Calculated values of formation energy, Young's modulus and elastic constant C33 are given below for 10 crystals that contain cadmium. All were obtained with SevenNet-l3i5+D3(BJ) using SevenNet.

| crystal | structure | formation energy (eV/atom) | Young's modulus (GPa) | C33 (GPa) |
|---|---|---|---|---|
| Zn4CdS5 | R3m | -0.8234 | 66.1 | 129 |
| Cs3CdCl5 | I4/mcm | -1.8495 | 17.0 | 19 |
| Cs2CdS2O6 | R-3m | -1.6143 | 41.8 | 30 |
| MgHf2CdO6 | R3 | -2.9149 | 151.1 | 180 |
| Zn2Cd2TeSe2S | R3m | -0.5492 | 39.5 | 90 |
| MgCdTe2 | I-42d | -0.5856 | 30.0 | 47 |
| MgCdSe2 | I-42d | -0.8794 | 39.9 | 61 |
| CdAg2GeSe4 | I-42m | -0.2434 | 25.6 | 63 |
| Li2CdGeSe4 | I-42m | -0.7503 | 32.5 | 44 |
| MgCd4O5 | R3m | -1.3087 | 53.6 | 177 |

Among the crystals listed, MgHf2CdO6 has the highest elastic constant C33, at 180 GPa, and Cs3CdCl5 the lowest, at 19 GPa. The elastic constant C33 is mostly higher where the Young's modulus is higher.

An exception is formed by Cs2CdS2O6 and CdAg2GeSe4: the Young's modulus of Cs2CdS2O6 (41.8 GPa) is higher than that of CdAg2GeSe4 (25.6 GPa), yet its elastic constant C33 (30 GPa) is lower than that of CdAg2GeSe4 (63 GPa). For the 3 crystals that contain oxygen, the elastic constant C33 averages 129 GPa, whereas the remaining crystals average 65 GPa.